We computed the volume per atom, Fermi velocity, degree of spin polarisation near the Fermi level and net spin moment per atom of 7 crystals of space group P4/mmm with WC in GPAW 26.7.0. The values are listed below.

```
crystal	volume per atom (Å³)	mean Fermi velocity (×10⁵ m/s)	degree of spin polarisation (%)	net moment per atom (μB)
CoAg	13.801	2.819	76	0.863
NiAg	13.561	2.446	56	0.140
CaNiO2	11.162	2.437	50	0.101
CrFe3	11.060	2.139	36	1.431
FeNiAu2	14.308	3.913	45	0.798
NbCo2Ni	11.757	2.434	51	0.185
FeAg	14.349	3.689	70	1.405
```

The Fermi velocity ranges from 2.139 ×10⁵ m/s for CrFe3 to 3.913 ×10⁵ m/s for FeNiAu2. In most cases, a larger volume per atom goes together with a higher Fermi velocity. The trend does not hold for NbCo2Ni and CaNiO2. Although NbCo2Ni has the larger volume per atom of the two (11.757 Å³ against 11.162 Å³), its Fermi velocity is lower than that of CaNiO2 (2.434 ×10⁵ m/s against 2.437 ×10⁵ m/s). For the 3 crystals that contain iron, the mean Fermi velocity comes to 3.247 ×10⁵ m/s. The other crystals give a mean of 2.534 ×10⁵ m/s.